The minimum direct gap, mean nearest-neighbour distance, electron affinity and ionisation energy shown here were obtained from LDA calculations in VASP for 8 sheets that contain bromine.

| crystal | form | minimum direct gap (eV) | mean nearest-neighbour distance (Å) | electron affinity (eV) | ionisation energy (eV) |
|---|---|---|---|---|---|
| LuSBr | single layer | 2.70 | 2.639 | 4.19 | 6.89 |
| CdBr2 | parallel, Br over Br | 3.03 | 2.741 | 4.22 | 7.25 |
| HgBr2 | single layer | 2.08 | 2.612 | 4.92 | 6.99 |
| GaSBr | single layer | 1.44 | 2.426 | 5.05 | 6.38 |
| BiSBr | single layer | 1.74 | 2.807 | 5.22 | 6.77 |
| TiPbBr6 | single layer | 1.41 | 2.542 | 5.37 | 6.78 |
| SbSBr | single layer | 0.73 | 2.738 | 5.51 | 6.04 |
| TiBrN | single layer | 0.46 | 2.174 | 5.90 | 6.36 |

I found that a larger minimum direct gap usually went together with a higher ionisation energy. This did not hold for LuSBr and HgBr2. The minimum direct gap of LuSBr was larger, 2.70 eV against 2.08 eV, yet its ionisation energy was lower, 6.89 eV against 6.99 eV. The highest ionisation energy in the table was found for CdBr2, at 7.25 eV, while the lowest ionisation energy was that of SbSBr, at 6.04 eV.